# Crystals of three elements compared by minimum direct gaps

This table summarises the minimum direct gaps of 11 crystals of three elements. The values are not measured but were calculated with mBJ in VASP. The crystal structures had been relaxed beforehand with PBEsol. Of the quantities listed, only the mean atomic mass is independent of the calculations, since it is fixed by the formula.

```
crystal   structure  mean atomic mass (u)  minimum direct gap (eV)
ZnPbTe2      I4/mcm                   132                    0.362
HgCdSe2         R3m                   118                    0.784
BaAgSb     P6_3/mmc                   122                    0.822
Cd2HgTe3       P3m1                   135                    0.898
Si14GeC       P-42m                    30                    0.944
HgZnTe2        P3m1                   130                    0.944
AlTlSe2      I4/mcm                    97                    1.025
ScAlN2       P4/mmm                    25                    1.666
Rb2PtS2        Immm                    86                    2.436
Si5GeN8        R-3m                    23                    3.844
ZnSe2O5        C2/c                    38                    4.173
```

Crystals with a larger minimum direct gap tend, on the whole, to have a lower mean atomic mass. Cd2HgTe3 departs from this trend. Its minimum direct gap is larger than that of HgCdSe2 (0.898 eV against 0.784 eV), yet its mean atomic mass is higher (135 u against 118 u).

A similar exception is presented by Rb2PtS2 and Si14GeC. Of the two, Rb2PtS2 has the larger minimum direct gap (2.436 eV and 0.944 eV, respectively), while its mean atomic mass of 86 u is nonetheless higher than the value of 30 u obtained for Si14GeC. The minimum direct gap is largest for ZnSe2O5, at 4.173 eV, and smallest for ZnPbTe2, at 0.362 eV.